Table of mean nearest-neighbour distance and formation energy, crystals with the antifluorite structure

Calculation setup: revTPSS, code VASP. The table gives mean nearest-neighbour distance and formation energy for 6 crystals with the antifluorite structure. Mean atomic mass is fixed by composition and is listed for reference, not as a result.

| crystal | mean atomic mass (u) | mean nearest-neighbour distance (Å) | formation energy (eV/atom) |
|---|---|---|---|
| Cd2Ge | 99 | 2.78 | 0.129 |
| In2Au | 142 | 2.83 | -0.180 |
| Ga2Au | 112 | 2.63 | -0.189 |
| Mg2Ge | 40 | 2.73 | -0.300 |
| Al2Au | 84 | 2.60 | -0.343 |
| Ca2Ge | 51 | 3.08 | -0.627 |

The mean nearest-neighbour distance of Ca2Ge is the largest in the set (3.08 Å), and that of Al2Au is the smallest (2.60 Å). Sorted by mean atomic mass, the mean nearest-neighbour distance values are scattered without a clear pattern. In the series Al2Au 2.60 Å, Ga2Au 2.63 Å, In2Au 2.83 Å, only one element changes, down a group, and mean nearest-neighbour distance increases each time.